**Table of maximum gap near the Fermi level and change in volume per atom for point defects in crystals that contain mercury**

For each of 8 point defects in crystals that contain mercury, the table gives the maximum gap near the Fermi level and change in volume per atom as calculated with PBE in the unnamed code.

```
crystal         crystal structure                      defect  max. gap near the Fermi level (eV)  change in volume (%)
HgTe                       P3_221   I-doped, cell of 24 atoms                                0.38                  0.48
Zn3Cd8HgSe10S2                 P1  As-doped, cell of 24 atoms                                0.42                 -0.25
MgZn2HgTe4                  P-4m2  Cu-doped, cell of 32 atoms                                0.59                 -0.98
ZnHg2Te3                       C2  Cd-doped, cell of 24 atoms                                0.60                 -1.66
CdHg2Te3                       C2  Mg-doped, cell of 24 atoms                                0.68                 -2.95
Al2HgS4                     P-42m                      25% Cl                                1.01                 18.86
MgHgS2                      P-4m2  Al-doped, cell of 32 atoms                                1.15                 -0.59
Ga2HgS4                       I-4  Al-doped, cell of 35 atoms                                1.59                 -0.30
```

Of the crystals listed, Al2HgS4 with 25% Cl has the largest change in volume per atom (18.86 %) and Mg-doped CdHg2Te3 the smallest (-2.95 %). No clear relation between maximum gap near the Fermi level and change in volume per atom appears in this table.